## Table of computed density and formation energy for crystals of space group R3m

Listed below are 9 crystals of space group R3m together with their density and formation energy. These quantities were computed with HSE06, and the calculations were run in the unnamed code. The column for mean atomic mass is derived from the composition of each crystal rather than from the calculations.

```
crystal        density (g/cm³)  formation energy (eV/atom)  mean atomic mass (u)
MgGaInO4                 5.586                       -2.08                    39
MgGaInS4                 3.711                       -0.87                    48
MgGaInSe4                4.795                       -0.79                    75
AlGa3Cd4As4S4            4.807                       -0.64                    70
AlGa4As4N                5.076                       -0.34                    62
Ga5Sb3P2                 5.076                       -0.27                    78
AlGaIn2Sb4               5.269                       -0.23                   102
Ga3InBAs5                5.328                       -0.20                    71
AlGa4Sb4N                5.345                       -0.02                    81
```

As a rule, though with some deviations, the crystals whose formation energy is higher are also those whose mean atomic mass is higher. One deviation concerns AlGa4As4N and MgGaInSe4. The formation energy is higher for AlGa4As4N, at -0.34 eV/atom against -0.79 eV/atom, but the mean atomic mass of AlGa4As4N, 62 u, is lower than that of MgGaInSe4, 75 u. A further exception is found for Ga3InBAs5 and Ga5Sb3P2: Ga3InBAs5 has the higher formation energy of the two (-0.20 eV/atom against -0.27 eV/atom), yet its mean atomic mass of 71 u is lower than that of Ga5Sb3P2 (78 u). The highest formation energy in the table belongs to AlGa4Sb4N, with -0.02 eV/atom. The lowest formation energy is that of MgGaInO4, with -2.08 eV/atom.